For 14 point defects in crystals that contain sulfur, the change in volume per atom and distance to the site's neighbours below were computed with SevenNet-l3i5+D3(BJ) using SevenNet 0.13.0.

| crystal | crystal structure | defect | change in volume (%) | mean distance to neighbours (Å) |
|---|---|---|---|---|
| Zr2Sn2SeS7 | P3m1 | Al-doped, cell of 36 atoms | -1.9 | 2.447 |
| Cd3SeS2 | P3m1 | Al-doped, cell of 36 atoms | -1.4 | 2.412 |
| Y2CS | R-3m | N-doped, cell of 28 atoms | -0.7 | 2.494 |
| WMoSe2S2 | P3m1 | Cr-doped, cell of 24 atoms | -0.5 | 2.402 |
| PtS2 | CdI2 type | 11.1% V | -0.3 | 2.363 |
| PtSeS | P3m1 | Ti-doped, cell of 24 atoms | -0.2 | 2.545 |
| Sn2SeS3 | P3m1 | F-doped, cell of 36 atoms | 0.1 | 2.432 |
| Sb4S4I3Br | Pm | As-doped, cell of 24 atoms | 0.4 | 2.698 |
| HfSnS4 | P-3m1 | Se-doped, cell of 24 atoms | 0.9 | 2.668 |
| Zn2TeS | R3m | 7.14% Ga | 1.0 | 2.491 |
| Mg3SeS2 | P3m1 | In-doped, cell of 24 atoms | 1.8 | 2.559 |
| Pd3P2S8 | P-3m1 | As-doped, cell of 26 atoms | 2.0 | 2.224 |
| TiS2 | I4_1/amd | Zr-doped, cell of 24 atoms | 2.4 | 2.530 |
| CsHSO4 | P2_1/c | F-doped, cell of 28 atoms | 3.1 | 1.723 |

The change in volume per atom ranges from -1.9 % for Al-doped Zr2Sn2SeS7 to 3.1 % for F-doped CsHSO4. Sorting by distance to the site's neighbours gives no clear order in change in volume per atom.